The table below lists 7 crystals that contain copper with their net spin moment per atom, density and bulk modulus. All of these values come from PBEsol calculations run in the unnamed code.

\begin{tabular}{lrrrr}
\hline
crystal & structure & net moment per atom (μB) & density (g/cm³) & bulk modulus (GPa) \\
\hline
Ni3Cu & Cu3Au type & 0.363 & 9.401 & 214.5 \\
MgMnCu4Si2S8 & Pm & 0.312 & 3.719 & 84.6 \\
AlCu2Mo & F-43m & 0.258 & 7.836 & 162.2 \\
Cu2AgRu & I-4m2 & 0.202 & 10.462 & 179.9 \\
In2CuO4 & spinel & 0.143 & 6.703 & 145.7 \\
Cu2PtRh & I-4m2 & 0.090 & 13.606 & 224.0 \\
ZnCuO2 & P3m1 & 0.038 & 5.838 & 148.5 \\
\hline
\end{tabular}

The bulk modulus is highest for Cu2PtRh (224.0 GPa) and lowest for MgMnCu4Si2S8 (84.6 GPa). The density and the bulk modulus mostly go up together here. Where the density is higher, the bulk modulus is usually higher too. One pair that breaks the pattern is Cu2AgRu and Ni3Cu. The density of Cu2AgRu is 10.462 g/cm³ and that of Ni3Cu is 9.401 g/cm³, yet the bulk modulus of Cu2AgRu, 179.9 GPa, is lower than the 214.5 GPa of Ni3Cu.